Computed distance to the site's neighbours and change in volume per atom for a set of point defects in crystals that contain aluminium

The table below lists the distance to the site's neighbours and change in volume per atom of 13 point defects in crystals that contain aluminium, calculated with PET-MAD-S 1.6 in UPET.

| crystal | crystal structure | defect | mean distance to neighbours (Å) | change in volume (%) |
|---|---|---|---|---|
| Al5Ag | C2/m | In-doped, cell of 36 atoms | 2.92 | 1.50 |
| Al5Ag2 | R-3m | 5% Cd | 2.88 | 1.36 |
| Ti4Nb3Al9 | P4/mmm | Mg-doped, cell of 32 atoms | 2.87 | 0.89 |
| ThAlRh | P-62m | Pt-doped, cell of 27 atoms | 2.79 | 0.32 |
| Al5Cu3 | Pm | 16.7% Ag | 2.75 | 3.29 |
| AlIn2SbAs2 | P3m1 | Mg-doped, cell of 24 atoms | 2.70 | 0.99 |
| Al2NiRu | P4/mmm | Co-doped, cell of 32 atoms | 2.68 | -1.03 |
| AlCuSe2 | I-42d | Cd-doped, cell of 40 atoms | 2.62 | 1.68 |
| AlNi | CsCl type | 12.5% Zn | 2.50 | -0.25 |
| AlBAs2 | I2_12_12_1 | Te-doped, cell of 32 atoms | 2.35 | 1.84 |
| AlGa5P2N4 | P3m1 | 25% O | 2.04 | 2.84 |
| AlAgO2 | R-3m | Cu-doped, cell of 28 atoms | 1.93 | -1.54 |
| MgAl3B8 | P6/mmm | 3.12% C | 1.69 | -0.34 |

Al5Cu3 with 16.7% Ag shows the largest change in volume per atom in the set, 3.29 %, while the smallest change in volume per atom, -1.54 %, is found for Cu-doped AlAgO2. No consistent tendency in the distance to the site's neighbours can be read from the change in volume per atom for this set of crystals.